For 9 films that contain silicon I calculated the work function and net spin moment per atom with LDA, using SIESTA, and collected the results in the table below. The crystal structures were relaxed beforehand with PBE, not with the method used for these values.

| crystal | crystal structure | film | work function (eV) | net moment per atom (μB) |
|---|---|---|---|---|
| FeSiO3(001) | C2/c | 7.5 Å | 5.30 | 0.8 |
| Fe2Si(10-10) | P-3m1 | 13.6 Å | 4.72 | 0.9 |
| VWMoSi2Ge(100) | – | 8 Å, V at the surface | 3.85 | 0.1 |
| MnCoSi(100) | Pnma | 11.4 Å | 3.99 | 1.2 |
| CrSi(11-20) | P6_3/mmc | 4.2 Å | 4.95 | 1.0 |
| Mn2GaSi(100) | Pmn2_1 | 5.8 Å | 4.63 | 1.4 |
| Mn2RuSi(110) | F-43m | 4.1 Å | 4.35 | 2.0 |
| HfCoNiSi2(100) | I-4m2 | 5.6 Å | 4.57 | 0.0 |
| CoRuSi2(100) | P2_1 | 13.8 Å | 4.60 | 0.1 |

The net spin moment per atom ranges from 0.0 μB for HfCoNiSi2(100) up to 2.0 μB for Mn2RuSi(110). In this table I can't see any clear relation between net spin moment per atom and work function. Averaged over the 3 crystals that contain manganese, the net spin moment per atom comes to 1.5 μB, compared with 0.5 μB for the remaining ones.